Each row is one of 6 films that contain antimony. The work function, surface energy, mean nearest-neighbour distance and net spin moment per atom come from calculations with PBEsol. The program was GPAW 26.7.0.

| crystal | crystal structure | film | work function (eV) | surface energy (J/m²) | mean nearest-neighbour distance (Å) | net moment per atom (μB) |
|---|---|---|---|---|---|---|
| TiFeSb(110) | half-Heusler | 6.2 Å | 4.22 | 1.75 | 2.437 | 0.3 |
| MnNi2Sb(110) | Heusler | 8.4 Å | 4.47 | 1.17 | 2.498 | 1.0 |
| InFe2Sb(100) | P2_1 | 5.0 Å | 4.31 | 0.73 | 2.470 | 1.1 |
| RbMnSb(100) | P4/nmm | 4.6 Å | 2.07 | 0.36 | 2.921 | 1.3 |
| BaMn2Sb2(101) | I4/mmm | 4.2 Å | 4.06 | 0.75 | 2.747 | 1.4 |
| Mn2Sb(100) | P4/nmm | 5.8 Å | 4.24 | 1.53 | 2.501 | 1.8 |

The largest net spin moment per atom belongs to Mn2Sb(100), with 1.8 μB. The smallest net spin moment per atom belongs to TiFeSb(110), with 0.3 μB. Here net spin moment per atom and mean nearest-neighbour distance mostly rise together. A larger net spin moment per atom usually comes with a larger mean nearest-neighbour distance. Mn2Sb(100) and RbMnSb(100) break the pattern. With 1.8 μB against 1.3 μB, Mn2Sb(100) has the larger net spin moment per atom. Its mean nearest-neighbour distance of 2.501 Å is smaller than the 2.921 Å of RbMnSb(100).